The table below lists the ionisation energy and in-plane Young's modulus of 6 single layers, and every value in it was calculated with r2SCAN in GPAW.

| crystal | ionisation energy (eV) | in-plane Young's modulus (N/m) |
|---|---|---|
| CdBr2 | 7.6 | 26.5 |
| ZnI2 | 6.3 | 25.0 |
| BiTeCl | 6.3 | 30.6 |
| Ga4TeSeS2 | 6.0 | 76.7 |
| GeSb2Te4 | 5.0 | 94.6 |
| Si5C3 | 5.0 | 132.4 |

The ionisation energy and the in-plane Young's modulus generally move in opposite directions here: where the ionisation energy is higher, the in-plane Young's modulus is usually lower. We should not expect the rule to hold for every pair. For CdBr2 and ZnI2, the ionisation energy values are 7.6 eV and 6.3 eV, so CdBr2 has the higher one, but the in-plane Young's modulus values are 26.5 N/m and 25.0 N/m, and the in-plane Young's modulus of CdBr2 is higher.